Here you find calculated maximum zone-centre phonon frequency without LO shift, minimum optical phonon frequency, Young's modulus and effective electron mass for 8 crystals of two elements. The method is r2SCAN+rVV10, and the program is the unnamed code.

| crystal | structure | max. phonon at Γ, no LO shift (cm⁻¹) | min. optical phonon at Γ (cm⁻¹) | Young's modulus (GPa) | electron mass (mₑ) |
|---|---|---|---|---|---|
| WS2 | P6_3/mmc | 442.48 | 25 | 104.7 | 0.54 |
| MoSe2 | P6_3/mmc | 355.09 | 25 | 84.6 | 0.58 |
| MoTe2 | P6_3/mmc | 293.24 | 24 | 71.1 | 0.51 |
| SnO | Pmn2_1 | 527.08 | 103 | 36.5 | 0.35 |
| InTe | P6_3/mmc | 206.48 | 16 | 33.2 | 0.27 |
| CO2 | Cmce | 2386.76 | 66 | 15.0 | 0.71 |
| CO2 | rutile | 2365.47 | 109 | 13.9 | 0.70 |
| Se2C | Pa-3 | 1310.70 | 27 | 9.6 | 1.74 |

Compare the maximum zone-centre phonon frequency without LO shift and effective electron mass columns. Mostly, where the maximum zone-centre phonon frequency without LO shift is higher, the effective electron mass is larger too. The trend is not strict. For SnO the maximum zone-centre phonon frequency without LO shift is 527.08 cm⁻¹, for MoSe2 it is 355.09 cm⁻¹. So SnO has the higher maximum zone-centre phonon frequency without LO shift. But the effective electron mass of SnO (0.35 mₑ) is smaller than that of MoSe2 (0.58 mₑ). Se2C has the largest effective electron mass in the table, with 1.74 mₑ. InTe has the smallest effective electron mass, with 0.27 mₑ.